## Crystals of space group P3m1: calculated density and minimum optical phonon frequency

The following table gives calculated values for the density and minimum optical phonon frequency of 15 crystals of space group P3m1. The calculations were carried out in VASP 6.6.1 with PBEsol. The mean atomic mass given in the table is not a result of the calculations. It follows directly from the chemical formula.

```
crystal,density (g/cm³),mean atomic mass (u),min. optical phonon at Γ (cm⁻¹)
ScIn2BN4,5.5,43,-333
Au2BrCl,8.6,127,-53
MgHgNF,6.7,64,-50
ZnCd7Se8,5.6,93,14
Hg2TeSe,7.9,152,19
MgSiSb2,4.0,74,22
Cd4Te3Se,5.8,114,25
ZnCd3TeSe3,5.7,96,25
GaBSbP3,4.2,49,41
ScGaIn2N4,5.9,50,65
GaAsN2,5.0,43,69
CaLiGaAs2,4.2,53,81
InAuPdSn,10.7,134,84
HfZnN2,9.5,68,92
NbGe2B,6.2,62,132
```

The minimum optical phonon frequency ranges from −333 cm⁻¹ for ScIn2BN4 to 132 cm⁻¹ for NbGe2B. We find no clear connection between minimum optical phonon frequency and mean atomic mass among these crystals. Averaged over the 3 crystals that contain indium, the minimum optical phonon frequency comes to −61 cm⁻¹, compared with 35 cm⁻¹ for the others. The table lists phonon frequencies, and by convention an imaginary frequency is written as a negative number. When one appears, we conclude that the structure, in this form, is not stable.